What you see in the table are the volume per atom and density of 9 crystals of space group P-4m2, calculated with PET-OMat-S using UPET. Keep in mind that the mean atomic mass comes from the formula, not from the calculations.

```
crystal        volume per atom (Å³)  mean atomic mass (u)  density (g/cm³)
Ni2AsBr                       18.73                  68.1             6.03
AlPtMo6                       15.49                  99.7            10.69
GePb4C3                       22.42                 117.2             8.68
TaAlO4                        10.13                  45.3             7.43
Mn2Al2CoNiSi2                 11.24                  42.2             6.24
Ti2Al3Ru3                     14.65                  60.0             6.80
HfTiO4                        10.71                  48.4             7.50
Hf4SiGeSn2O16                 12.36                  54.5             7.32
TaVO4                         10.33                  49.3             7.93
```

The volume per atom is largest for GePb4C3 (22.42 Å³) and smallest for TaAlO4 (10.13 Å³). In general, a higher mean atomic mass comes with a larger volume per atom in this table, with some exceptions. One pair that breaks the pattern is TaVO4 and Mn2Al2CoNiSi2. The mean atomic mass of TaVO4 is 49.3 u and that of Mn2Al2CoNiSi2 is 42.2 u, yet the volume per atom of TaVO4, 10.33 Å³, is smaller than the 11.24 Å³ of Mn2Al2CoNiSi2. If we split the table, the 4 crystals that contain oxygen average 10.88 Å³ in volume per atom, and the others average 16.51 Å³.